The table below lists 7 crystals of two elements together with their elastic constant C11, formation energy, bulk modulus and transverse speed of sound, all of which were calculated with PET-OMat-S in UPET 0.3.1.

```
crystal,structure,C11 (GPa),formation energy (eV/atom),bulk modulus (GPa),transverse speed of sound (km/s)
LaIn3,Cu3Au type,79.2,-0.5079,47.7,1.857
MnCu3,P4/mmm,156.7,0.0980,113.6,2.267
Ru2P,antifluorite,393.7,-0.3155,232.4,2.466
NiCu3,Cu3Au type,196.6,0.0087,157.3,2.550
Sn3N4,I-43d,114.3,0.2757,90.6,2.617
Si5Pb,P3m1,118.3,0.2454,66.3,2.942
AlP,wurtzite,150.8,-0.6259,83.1,4.485
```

Knowing the formation energy of a crystal in this table tells us little about its elastic constant C11, since the two are not related in any evident way. Sn3N4 stands out with a formation energy of 0.2757 eV/atom, the highest in the table, while the formation energy of AlP, at -0.6259 eV/atom, is the lowest.